**Films that contain titanium compared by ionisation energy and electron affinity**

This entry covers 10 films that contain titanium. Their ionisation energy and electron affinity were calculated with WC, using SIESTA. All calculations start from structures that had been relaxed with PBEsol.

| crystal | crystal structure | film | ionisation energy (eV) | electron affinity (eV) |
|---|---|---|---|---|
| Sr2TiO4(001) | I4/mmm | 6.3 Å | 3.495 | 1.6 |
| Ti2Rh2AsP(110) | – | 8 Å, P at the surface | 3.692 | 3.6 |
| TiPdSi(110) | half-Heusler | 10.3 Å | 3.908 | 3.7 |
| TiRhAs(110) | – | 8 Å, As at the surface | 3.991 | 3.8 |
| Ti2N2O(010) | Cmc2_1 | 9.0 Å | 4.491 | 2.3 |
| TiCrO4(100) | Pmn2_1 | 7.3 Å | 5.276 | 5.3 |
| HfTiO4(100) | C2/m | 15.0 Å | 5.782 | 3.9 |
| TiCu4S4(001) | I-42m | 15.7 Å | 5.783 | 4.8 |
| TiO2(001) | I4_1/amd | 9.6 Å | 6.032 | 4.6 |
| ZrTiO4(010) | Pc | 5.0 Å | 7.600 | 4.3 |

The electron affinity ranges from 1.6 eV for Sr2TiO4(001) to 5.3 eV for TiCrO4(100). Crystals with a larger electron affinity mostly have a higher ionisation energy as well. The tendency has exceptions. TiCrO4(100) has a larger electron affinity than ZrTiO4(010), at 5.3 eV against 4.3 eV. Yet its ionisation energy is lower, at 5.276 eV against 7.600 eV.